With PBE in GPAW 26.7.0, the band gaps were calculated for 10 crystals that contain oxygen, and the table collects the results. The geometries come from an earlier relaxation with LDA. No calculation is needed for the mean atomic mass, which follows from the formula.

| crystal | band gap (eV) | mean atomic mass (u) |
|---|---|---|
| HfTaPb2O6 (P4/mmm) | 0.0 | 87 |
| HfO2 (Pca2_1) | 4.5 | 70 |
| HfO2 (P3_121) | 4.6 | 70 |
| AgIrO3 (Fd-3m) | 0.0 | 70 |
| Cs2TaNbO6 (P4/mmm) | 1.4 | 64 |
| YTaO4 (P2/c) | 4.1 | 56 |
| NaTaO3 (cubic perovskite) | 2.4 | 50 |
| CaZnO2 (P3m1) | 1.7 | 34 |
| NaNbO3 (cubic perovskite) | 1.7 | 33 |
| Li2TeO3 (Cc) | 2.7 | 32 |

Across these crystals, the mean atomic mass gives no clear indication of the band gap.